For 11 crystals of two elements, we report the volume per atom and density as obtained from calculations with TPSS, run in VASP 6.6.1. Unlike the other columns, the mean atomic mass is not calculated in these runs. It is derived from the formula alone.

| crystal | mean atomic mass (u) | volume per atom (Å³) | density (g/cm³) |
|---|---|---|---|
| MgSe (zinc blende) | 51.64 | 26.77 | 3.204 |
| SrS (rock salt) | 59.84 | 27.73 | 3.583 |
| ZnS (wurtzite) | 48.72 | 20.04 | 4.036 |
| BaSe (rock salt) | 108.15 | 36.75 | 4.887 |
| BaO (P6_3/mmc) | 76.66 | 24.92 | 5.108 |
| Ti3Ga (P6_3/mmc) | 53.33 | 15.90 | 5.569 |
| TiZn (CsCl type) | 56.62 | 14.89 | 6.315 |
| KBi2 (cubic Laves) | 152.35 | 36.55 | 6.922 |
| NiGe (CsCl type) | 65.66 | 12.74 | 8.558 |
| FeNi (P4/mmm) | 57.27 | 10.96 | 8.679 |
| NiIr7 (C2/m) | 175.53 | 13.94 | 20.904 |

Of all entries, BaSe has the largest volume per atom, at 36.75 Å³, while FeNi has the smallest volume per atom, at 10.96 Å³. As a rule, though not without exceptions, the crystals whose volume per atom is larger are those whose density is lower.

One departure from this trend is KBi2: its volume per atom of 36.55 Å³ is larger than that of ZnS (20.04 Å³), yet its density, 6.922 g/cm³, is higher than the 4.036 g/cm³ of ZnS. The higher density of KBi2 despite its larger volume per atom comes down to atomic mass alone. Its atoms weigh 152.35 u on average, compared with 48.72 u for ZnS, and because density is mean atomic mass over volume per atom, the heavier atoms outweigh the extra room. Averaged over the 3 crystals that contain nickel, the volume per atom is 12.55 Å³. For the remaining crystals the mean is 25.44 Å³.